Computed values: mean nearest-neighbour distance, density of states near the Fermi level and formation energy of crystals that contain platinum

In this example, GPAW and PBEsol were used to calculate the mean nearest-neighbour distance, density of states near the Fermi level and formation energy for 15 crystals that contain platinum, and the results are collected in the table below.

| crystal | structure | mean nearest-neighbour distance (Å) | DOS within 0.2 eV of the Fermi level (states/eV per atom) | formation energy (eV/atom) |
|---|---|---|---|---|
| AlPtW6 | Pm-3 | 2.536 | 0.42 | -0.062 |
| GaPt7 | Fm-3m | 2.764 | 1.14 | -0.231 |
| CaPt5 | P6/mmm | 2.731 | 0.58 | -0.485 |
| PdPtRuSi3 | P4mm | 2.578 | 0.41 | -0.410 |
| Al4Pt | I4/m | 2.731 | 0.38 | -0.376 |
| Co3PtSiGe3 | Pm | 2.331 | 0.40 | -0.422 |
| PtIrW2 | Pmm2 | 2.729 | 0.48 | -0.299 |
| CoNiCuPt | Pmmm | 2.562 | 1.37 | 0.021 |
| TaPtSi4 | Amm2 | 2.554 | 0.45 | -0.222 |
| Al6Co2Pt | Immm | 2.443 | 0.59 | -0.463 |
| PtTe | wurtzite | 2.570 | 0.77 | -0.044 |
| Ba2CdPtC6 | Fm-3m | 2.262 | 1.09 | 2.032 |
| CoNi2PtSi4 | Pm | 2.296 | 0.27 | -0.630 |
| Co3Ni3CuPt | P-4m2 | 2.480 | 1.15 | 0.019 |
| MnNi2Pt | Pmm2 | 2.527 | 1.13 | -0.058 |

The highest density of states near the Fermi level belongs to CoNiCuPt, at 1.37 states/eV per atom. At the other end sits CoNi2PtSi4, whose density of states near the Fermi level of 0.27 states/eV per atom is the lowest in the table. Next, compare density of states near the Fermi level and formation energy. In this table, a higher density of states near the Fermi level usually goes along with a higher formation energy.

Exceptions do occur, such as CaPt5 compared with Al4Pt. With 0.58 states/eV per atom against 0.38 states/eV per atom, CaPt5 has the higher density of states near the Fermi level, but its formation energy (-0.485 eV/atom) is lower than that of Al4Pt (-0.376 eV/atom). Here is another way to group the data. Taking only the 4 crystals that contain silicon, the mean density of states near the Fermi level is 0.38 states/eV per atom. All the others give 0.83 states/eV per atom.